**Ionisation energy and band gap, calculated for films that contain tellurium**

This brief covers 10 films that contain tellurium. Their ionisation energy and band gap were calculated with r2SCAN, run in the unnamed code. Structures come from an earlier relaxation with PBEsol.

| crystal | crystal structure | film | ionisation energy (eV) | band gap (eV) |
|---|---|---|---|---|
| Sn2Pb3Te4Se(100) | I4mm | 6.7 Å | 4.29 | 0.185 |
| Ge2BiSbTe5(010) | Cm | 6.1 Å | 4.51 | 0.748 |
| Pb3TeSeS(11-20) | P3m1 | 6.5 Å | 4.62 | 0.680 |
| Pb5TeSeS3(11-20) | R3m | 8.6 Å | 4.81 | 1.447 |
| Pt2TeSe2S(010) | Cm | 3.8 Å | 4.94 | 0.743 |
| Hg5Te2Se2S(11-20) | R3m | 8.8 Å | 5.33 | 0.866 |
| Zn5Te2S3(100) | C2 | 8.9 Å | 5.63 | 1.676 |
| Zn2Cd2TeS3(11-20) | P3m1 | 8.1 Å | 5.64 | 1.983 |
| ZnBe2CdTe3Se(010) | Cm | 4.1 Å | 5.83 | 3.100 |
| GeTe2O6(010) | P2_1/c | 10.3 Å | 7.12 | 3.001 |

The band gap and the ionisation energy broadly move together: crystals with a larger band gap generally have a higher ionisation energy. Ge2BiSbTe5(010) and Pb3TeSeS(11-20) run against this: Ge2BiSbTe5(010) has the larger band gap (0.748 eV against 0.680 eV), yet its ionisation energy is lower, 4.51 eV against 4.62 eV. The ionisation energy of GeTe2O6(010) is the highest in the table, at 7.12 eV, and that of Sn2Pb3Te4Se(100) the lowest, at 4.29 eV.